The table below lists the maximum shift of a host atom and outward shift of the neighbours of 12 point defects in crystals that contain gallium, all calculated with PET-OMat-S in UPET.

| crystal | crystal structure | defect | max. shift of a host atom (Å) | mean outward shift of neighbours (Å) |
|---|---|---|---|---|
| Al3GaP4 | Amm2 | Al vacancy (site 2 of 2), cell of 31 atoms | 0.11 | −0.04 |
| AlGaIn2N4 | P3m1 | In-on-Ga antisite, cell of 32 atoms | 0.14 | 0.13 |
| GaIn3As3P | Pmm2 | Ga-on-In antisite (next to 3 As and 1 P), cell of 32 atoms | 0.14 | −0.14 |
| GaIn2N3 | P3m1 | In-on-Ga antisite (site 2 of 2), cell of 36 atoms | 0.16 | 0.16 |
| AlGa6InN8 | Pm | N vacancy (site 8 of 8), cell of 31 atoms | 0.17 | 0.00 |
| Sr2GaSbO6 | P4/mbm | O vacancy (next to 1 Ga and 1 Sb), cell of 39 atoms | 0.18 | 0.04 |
| GaSb | zinc blende | Ga-on-Sb antisite, cell of 32 atoms | 0.18 | −0.18 |
| AlGa5N6 | Cm | Ga vacancy (site 4 of 5), cell of 35 atoms | 0.21 | 0.19 |
| AlGa3As3P | Amm2 | Al vacancy, cell of 31 atoms | 0.30 | −0.24 |
| GaIn2Cu3Se6 | P-4m2 | In-on-Cu antisite (site 2 of 2), cell of 24 atoms | 0.31 | 0.29 |
| Ga5InP6 | Pmm2 | P vacancy (site 2 of 4), cell of 23 atoms | 0.34 | −0.14 |
| Al2Ga3As5 | Imm2 | As vacancy (site 2 of 3), cell of 29 atoms | 0.48 | −0.19 |

Of all the crystals here, the Al vacancy in Al3GaP4 has the smallest maximum shift of a host atom, 0.11 Å, and the As vacancy in Al2Ga3As5 the largest, 0.48 Å. Outward shift of the neighbours and maximum shift of a host atom show no clear connection in this set of crystals. For the 3 crystals that contain arsenic, the maximum shift of a host atom averages 0.31 Å. The others average 0.20 Å.